The following table summarizes the band gaps of 16 crystals of space group I-4m2 that contain arsenic, as calculated with FLEUR at the LDA (VWN) level. Prior to these calculations, all structures were relaxed at the PBEsol level. The mean atomic mass in the table is not a result of the calculations but follows directly from the chemical formula.

| crystal | mean atomic mass (u) | band gap (eV) |
|---|---|---|
| Al2InAsP2 | 50.94 | 1.419 |
| Al2GaAsP2 | 43.43 | 1.406 |
| Al3AsP2 | 36.30 | 1.376 |
| Al2GaAs3 | 58.08 | 1.103 |
| B3AsP2 | 28.22 | 1.021 |
| Al3Sb2As | 66.56 | 0.839 |
| Al2GaSbAs2 | 65.88 | 0.765 |
| AlIn2AsP2 | 65.58 | 0.729 |
| Al2BAsP2 | 33.61 | 0.561 |
| RbMg2AsSe | 57.59 | 0.487 |
| Al2InSb2As | 81.20 | 0.264 |
| GaIn2AsP2 | 72.71 | 0.242 |
| In3As2P | 87.55 | 0.000 |
| Ga3SbAs2 | 80.13 | 0.000 |
| GaIn2SbAs2 | 95.16 | 0.000 |
| In3SbAs2 | 102.68 | 0.000 |

- When the crystals are grouped, the 9 that contain aluminium show a mean band gap of 0.940 eV, while the remainder show 0.250 eV.
- On the whole, crystals with a larger band gap are found to have a lower mean atomic mass.
- Contrary to this tendency, Al2GaAs3 has a larger band gap than Al2BAsP2 (1.103 eV against 0.561 eV), while its mean atomic mass is higher (58.08 u against 33.61 u).

It is generally found that LDA (VWN) gives band gaps below the measured values. These calculations do not reveal whether each of the crystals can be produced. Several of them have so far been described only on paper.